**Computed minimum optical phonon frequency and elastic constant C11 for crystals that contain hafnium**

The table lists the minimum optical phonon frequency and elastic constant C11 of 10 crystals that contain hafnium, calculated with r2SCAN in the unnamed plane-wave code.

```
crystal    structure  min. optical phonon at Γ (cm⁻¹)  C11 (GPa)
ZrHfAsC       P4/mmm                           -75.35      309.3
Hf2Ni3S2        R-3m                           -58.08      205.6
ZrHfSiGe      P4/mmm                            92.08      187.2
Hf2NbCN2       P-3m1                           115.22      518.5
HfNbN         P4/nmm                           121.47      357.0
Hf2CO          P-3m1                           129.77      454.2
HfTa2C3       I4/mmm                           141.11      584.5
Zr2HfN3       I4/mmm                           142.97      471.6
HfTaNb2C4      I-4m2                           143.01      668.9
HfTaNb2C4     P4/mmm                           149.34      652.4
```

Where the minimum optical phonon frequency was higher, the elastic constant C11 was usually higher too. ZrHfSiGe and ZrHfAsC went against this tendency. ZrHfSiGe had the higher minimum optical phonon frequency (92.08 cm⁻¹ against -75.35 cm⁻¹), yet its elastic constant C11 (187.2 GPa) was lower than that of ZrHfAsC (309.3 GPa). Hf2CO and Hf2NbCN2 did not follow the tendency either. Although Hf2CO had the higher minimum optical phonon frequency, 129.77 cm⁻¹ to 115.22 cm⁻¹, its elastic constant C11 of 454.2 GPa was lower than the 518.5 GPa found for Hf2NbCN2. Of all entries, HfTaNb2C4 (P4/mmm) gave the highest minimum optical phonon frequency (149.34 cm⁻¹) and ZrHfAsC the lowest (-75.35 cm⁻¹). The table gave phonon frequencies in which negative values represented imaginary modes. These modes indicated an unstable structure in the form considered.